Listed here are 15 crystals that contain vanadium with their elastic constant C44 and formation energy. The values were calculated with MACE-MPA-0, using MACE 0.3.16.

| crystal | C44 (GPa) | formation energy (eV/atom) |
|---|---|---|
| VHI (P6_3/mmc) | 1.8 | 0.14 |
| VCd2Rh (Heusler) | 85.5 | 0.12 |
| V3Cu3Sn2 (P-6m2) | 41.5 | 0.05 |
| V2Mo (cubic Laves) | 84.4 | 0.01 |
| VMnFe4 (P-6m2) | 61.4 | 0.00 |
| V8Au (I4/mmm) | 45.0 | -0.02 |
| V7Ni (I4/mmm) | 47.6 | -0.04 |
| VRuGe2 (Heusler) | 8.2 | -0.09 |
| VFe3N (Pm-3m) | 88.2 | -0.16 |
| VPd4Ge (P-6m2) | 20.5 | -0.26 |
| Ta2V2WC5 (R-3m) | 207.6 | -0.38 |
| VPt3 (Cu3Au type) | 139.4 | -0.44 |
| VWN2 (P3m1) | 15.8 | -0.53 |
| V3Mn3Ga2N2 (P-4m2) | 66.8 | -0.53 |
| ScV4N5 (P4/mmm) | 7.7 | -0.63 |

The elastic constant C44 and the formation energy show no clear relation in this table. Of the crystals listed, VHI has the highest formation energy, at 0.14 eV/atom, and ScV4N5 the lowest, at -0.63 eV/atom.